## Films with (11-20) faces compared by mean nearest-neighbour distance and work function

All values in the table are calculated. They cover the mean nearest-neighbour distance and work function of 12 films with (11-20) faces and come from r2SCAN runs in the unnamed code.

| crystal | crystal structure | film | mean nearest-neighbour distance (Å) | work function (eV) |
|---|---|---|---|---|
| Au2PtIr(11-20) | P-6m2 | 4.1 Å | 2.607 | 4.984 |
| Si3C(11-20) | R3m | 9.9 Å | 1.994 | 4.868 |
| CuBi(11-20) | NiAs type | 6.6 Å | 2.661 | 4.442 |
| CuAuSn2(11-20) | P312 | 11.0 Å | 2.642 | 4.439 |
| NbN(11-20) | WC type | 13.3 Å | 2.179 | 4.128 |
| VMoN2(11-20) | P6_3/mmc | 6.9 Å | 2.005 | 3.936 |
| ThAg2(11-20) | P6/mmm | 9.6 Å | 2.940 | 3.746 |
| NbVC2(11-20) | P-6m2 | 8.8 Å | 2.044 | 3.635 |
| NbS(11-20) | NiAs type | 4.9 Å | 2.433 | 3.604 |
| Hf3N2(11-20) | R-3m | 11.2 Å | 2.181 | 3.140 |
| Sc3S2(11-20) | R-3m | 7.1 Å | 2.497 | 3.062 |
| Zr2AlC(11-20) | P6_3/mmc | 6.6 Å | 2.298 | 2.957 |

We see no obvious link between work function and mean nearest-neighbour distance in this set. The work function ranges from 2.957 eV for Zr2AlC(11-20) to 4.984 eV for Au2PtIr(11-20).